Computed band gap and effective hole mass for crystals of space group I-4m2 that contain oxygen

The following table gives band gap and effective hole mass for 9 crystals of space group I-4m2 that contain oxygen. The values were obtained with PBE, as implemented in CP2K.

| crystal | band gap (eV) | hole mass (mₑ) |
|---|---|---|
| VGaO4 | 0.48 | 1.85 |
| TiSi2SnO8 | 2.48 | 2.04 |
| La3Ti2N3O4 | 1.02 | 0.61 |
| Lu2VAsO8 | 3.36 | 4.71 |
| Hf2SiGeO8 | 4.60 | 2.58 |
| LuTaO4 | 2.56 | 2.56 |
| ZrTiGe2O8 | 2.63 | 2.45 |
| ScNbO4 | 1.98 | 1.90 |
| TaInSi2O8 | 3.49 | 2.42 |

The effective hole mass and the band gap tend to rise together: a larger effective hole mass usually comes with a larger band gap. The tendency fails for LuTaO4 and TaInSi2O8. Although LuTaO4 has the larger effective hole mass, 2.56 mₑ against 2.42 mₑ, its band gap of 2.56 eV is smaller than the 3.49 eV of TaInSi2O8. In this set, VGaO4 has the smallest band gap, 0.48 eV, and Hf2SiGeO8 the largest, 4.60 eV.